# Computed lattice parameter a and density for a set of crystals of space group R3m

This table contains calculated lattice parameter a and density for 7 crystals of space group R3m. Method: HSEsol. Code: unnamed code.

```
crystal,a (Å),density (g/cm³)
B5As2PN2,3.04,4.413
Al5As2PN2,3.59,3.424
Ga5As2PN2,3.63,5.432
In5As2PN2,3.91,6.009
BaNiCu2,4.20,6.665
BaNiIr2,4.28,11.103
BaZn2Ni,4.30,6.120
```

Crystals with a higher density tend to have a larger lattice parameter a. An exception is B5As2PN2: its density is higher than that of Al5As2PN2 (4.413 g/cm³ against 3.424 g/cm³), yet its lattice parameter a is smaller (3.04 Å against 3.59 Å). In the series B5As2PN2 3.04 Å, Al5As2PN2 3.59 Å, Ga5As2PN2 3.63 Å, In5As2PN2 3.91 Å, only one element changes, descending its group, and the lattice parameter a rises at every step.